Calculations with PET-OMat-S in UPET 0.3.1 provide the change in volume per atom, distance to the site's neighbours and substitution energy of 16 cobalt-doped crystals, which are given in the table below.

| crystal | crystal structure | defect | change in volume (%) | mean distance to neighbours (Å) | substitution energy (eV) |
|---|---|---|---|---|---|
| Al2Cu | CdI2 type | Co-doped, cell of 27 atoms | -1.0 | 2.688 | -0.348 |
| Rh | fcc | Co-doped, cell of 27 atoms | -0.7 | 2.679 | 0.261 |
| MnAl | P4/mmm | Co-doped, cell of 32 atoms | -0.7 | 2.644 | -0.115 |
| Ni3PtSi2Ge2 | Amm2 | Co-doped, cell of 32 atoms | -0.2 | 2.598 | 0.015 |
| AlRu | CsCl type | Co-doped, cell of 32 atoms | -0.8 | 2.572 | 0.070 |
| Al3Ni2 | P-3m1 | Co-doped, cell of 45 atoms | 0.0 | 2.533 | 0.366 |
| Ni3Pt | Cu3Au type | Co-doped, cell of 32 atoms | -1.3 | 2.516 | 0.398 |
| GaFe3 | Fm-3m | Co-doped, cell of 32 atoms | 0.1 | 2.477 | 0.172 |
| VCu3Se4 | P-43m | Co-doped, cell of 32 atoms | -0.1 | 2.364 | 0.465 |
| TiNiSi4 | R-3m | Co-doped, cell of 24 atoms | -0.5 | 2.331 | -0.282 |
| Pd2Si | P-62m | Co-doped, cell of 27 atoms | -1.3 | 2.310 | 0.538 |
| HfN | rock salt | Co-doped, cell of 32 atoms | -0.8 | 2.261 | 3.436 |
| Ti2VN3 | I4/mmm | Co-doped, cell of 30 atoms | 0.3 | 2.131 | 2.335 |
| CrMo3N4 | P-3m1 | Co-doped, cell of 32 atoms | 0.4 | 2.123 | 1.034 |
| InN | wurtzite | Co-doped, cell of 36 atoms | -1.6 | 2.008 | 1.925 |
| GaN | zinc blende | Co-doped, cell of 32 atoms | 0.1 | 1.976 | 2.929 |

The distance to the site's neighbours ranges from 1.976 Å for Co-doped GaN to 2.688 Å for Co-doped Al2Cu. A tendency can be seen in the table: a larger distance to the site's neighbours mostly comes with a lower substitution energy. Co-doped Rh and Co-doped TiNiSi4 form an exception: with distance to the site's neighbours values of 2.679 Å and 2.331 Å, the substitution energy of Co-doped Rh (0.261 eV) is higher than that of Co-doped TiNiSi4 (-0.282 eV).